Computed values of density and density of states near the Fermi level for crystals of space group P3m1 that contain sulfur

The table below contains 12 crystals of space group P3m1 that contain sulfur, together with their density and density of states near the Fermi level as calculated in Quantum ESPRESSO 7.5 with rev-vdW-DF2.

| crystal | density (g/cm³) | DOS within 0.2 eV of the Fermi level (states/eV per atom) |
|---|---|---|
| PtWTe2S2 | 8.699 | 0.49 |
| ReWTeS3 | 8.247 | 0.36 |
| WPbTe2S2 | 8.144 | 0.58 |
| Hf2Te2SeS | 7.482 | 0.19 |
| NbPtSe2S2 | 6.886 | 0.43 |
| TaCrSe2S2 | 6.610 | 0.50 |
| NbSn2Se3S3 | 5.264 | 0.31 |
| Ti2TeSe2S | 5.051 | 0.57 |
| CoSO | 4.946 | 0.99 |
| Al2CuPbS5 | 4.768 | 0.49 |
| Al2CuSnS5 | 3.965 | 0.32 |
| Al2CuGeS5 | 3.679 | 0.36 |

In this set of crystals, the density of states near the Fermi level does not follow the density in any recognizable way. For Al2CuGeS5 3.679 g/cm³, Al2CuSnS5 3.965 g/cm³, Al2CuPbS5 4.768 g/cm³, where one element is replaced by the next one down its group, the density increases at each step. Among these crystals, the density of PtWTe2S2 is the highest, at 8.699 g/cm³. That of Al2CuGeS5 is the lowest, at 3.679 g/cm³.